Fermi velocity and volume per atom for crystals of two elements, as calculated

Here we collect 10 crystals of two elements together with their Fermi velocity and volume per atom. Every value was calculated with WC, using ABINIT.

```
crystal,structure,mean Fermi velocity (×10⁵ m/s),volume per atom (Å³)
Al2Pt,antifluorite,9.977,17.182
Al2Ir,antifluorite,8.449,16.752
AlW,Cmmm,6.940,15.166
YGa2,P6/mmm,6.445,20.272
NbAl,Cmmm,5.412,16.489
VC,rock salt,4.721,8.805
TiMo,Cmmm,4.497,15.517
Al3W,I4/mmm,3.644,14.972
YZn,CsCl type,2.923,21.855
YMg,CsCl type,2.912,26.575
```

The Fermi velocity ranges from 2.912 ×10⁵ m/s for YMg up to 9.977 ×10⁵ m/s for Al2Pt. For these crystals, the volume per atom does not rise or fall in any regular way with the Fermi velocity.